Crystals that contain silicon compared by density, minimum optical phonon frequency and Young's modulus

Using UPET, the density, minimum optical phonon frequency and Young's modulus of 13 crystals that contain silicon were calculated with PET-MAD-S 1.6. The results are set out in the table below.

| crystal | structure | density (g/cm³) | min. optical phonon at Γ (cm⁻¹) | Young's modulus (GPa) |
|---|---|---|---|---|
| WMoSi2Ge2 | Amm2 | 9.4 | 155.39 | 359.8 |
| TaWSiC | P3m1 | 12.9 | 134.69 | 356.3 |
| Si4GeC5 | R3m | 3.8 | 133.69 | 398.9 |
| HfTa2Si6 | C222 | 8.8 | 111.50 | 297.2 |
| ZrTaSi2 | Pmc2_1 | 8.4 | 111.05 | 255.8 |
| Ru4SiGe3 | R3 | 9.6 | 108.38 | 178.2 |
| Si9C | R3m | 2.4 | 89.08 | 151.5 |
| TiVSiGe | Pm | 5.8 | 85.54 | 129.9 |
| HfSi3Ge2C2 | Cmm2 | 5.6 | 73.11 | 104.3 |
| Ti2PdPtSi4 | Pm | 7.1 | 71.70 | 111.4 |
| Si5Sn | Amm2 | 3.2 | 61.93 | 117.9 |
| SiPbC2 | P3m1 | 7.6 | 53.07 | 223.8 |
| SiGe7 | P3m1 | 4.9 | 50.04 | 98.6 |

No crystal in the table exceeds WMoSi2Ge2 in minimum optical phonon frequency, which reaches 155.39 cm⁻¹ there, and none falls below SiGe7, at 50.04 cm⁻¹. There is a tendency for minimum optical phonon frequency and Young's modulus to go together: a higher minimum optical phonon frequency generally comes with a higher Young's modulus. Not every pair fits, however. For TiVSiGe and SiPbC2 the minimum optical phonon frequency is 85.54 cm⁻¹ and 53.07 cm⁻¹, and the Young's modulus is 129.9 GPa and 223.8 GPa, so the higher minimum optical phonon frequency here goes with the lower Young's modulus. If we separate the 3 crystals that contain tantalum from the rest, we find a mean minimum optical phonon frequency of 119.08 cm⁻¹ for them and of 88.19 cm⁻¹ for the others. Not every crystal considered here is necessarily one that can be made. Calculations of this type do not decide the question, and some of the crystals exist only on paper.